Crystals of space group I-42d compared by minimum direct gap and lattice parameter c

The table lists the minimum direct gap and lattice parameter c of 7 crystals of space group I-42d, calculated with RPBE in SIESTA 5.4.2.

```
crystal  minimum direct gap (eV)   c (Å)
AuBS2                      1.803  8.9530
SnO2                       2.350  8.2477
AgBS2                      2.456  8.6484
LiBS2                      2.731  8.3392
GeO2                       3.712  7.7031
SiO2                       6.240  7.3899
CO2                        7.976  6.0271
```

CO2 shows the smallest lattice parameter c, 6.0271 Å, and AuBS2 the largest, 8.9530 Å. In most pairs of crystals, the one with the larger minimum direct gap has the smaller lattice parameter c. AgBS2 breaks the pattern relative to SnO2. Its minimum direct gap is larger (2.456 eV against 2.350 eV), and still its lattice parameter c is larger (8.6484 Å against 8.2477 Å). The 3 crystals that contain sulfur have a mean lattice parameter c of 8.6469 Å, the others one of 7.3419 Å.